The following table summarises the distance to the site's neighbours and change in volume per atom of 9 point defects in crystals that contain sodium, each calculated with LDA as implemented in CP2K.

| crystal | crystal structure | defect | mean distance to neighbours (Å) | change in volume (%) |
|---|---|---|---|---|
| NaPb3 | Cu3Au type | 8.33% In | 3.3309 | -0.978 |
| NaBiTe2 | R3m | 25% Mg | 2.7958 | -4.960 |
| Cs2NaScCl6 | Fm-3m | La-doped, cell of 40 atoms | 2.6772 | 4.303 |
| Na4HgP2 | R-3m | As-doped, cell of 28 atoms | 2.4635 | 0.659 |
| NaNO3 | R-3c | 8.33% F | 1.9673 | 1.744 |
| NaAlSi | P4/nmm | 12.5% Mg | 3.2395 | -1.708 |
| NaSn5 | P-42_1m | 5% Cd | 2.7846 | 0.705 |
| NaBi2 | cubic Laves | Ge-doped, cell of 24 atoms | 3.0832 | -2.004 |
| NaYS2 | R-3m | 25% Cd | 2.8245 | -0.494 |

In most cases, a larger distance to the site's neighbours goes together with a smaller change in volume per atom. NaPb3 with 8.33% In is an exception to this trend: its distance to the site's neighbours is larger than that of NaBiTe2 with 25% Mg (3.3309 Å against 2.7958 Å), yet its change in volume per atom is larger (-0.978 % against -4.960 %). NaBiTe2 with 25% Mg and NaYS2 with 25% Cd have nearly the same distance to the site's neighbours (2.7958 Å and 2.8245 Å), but their change in volume per atom differs clearly: -4.960 % for NaBiTe2 with 25% Mg and -0.494 % for NaYS2 with 25% Cd. The distance to the site's neighbours is largest for NaPb3 with 8.33% In (3.3309 Å) and smallest for NaNO3 with 8.33% F (1.9673 Å).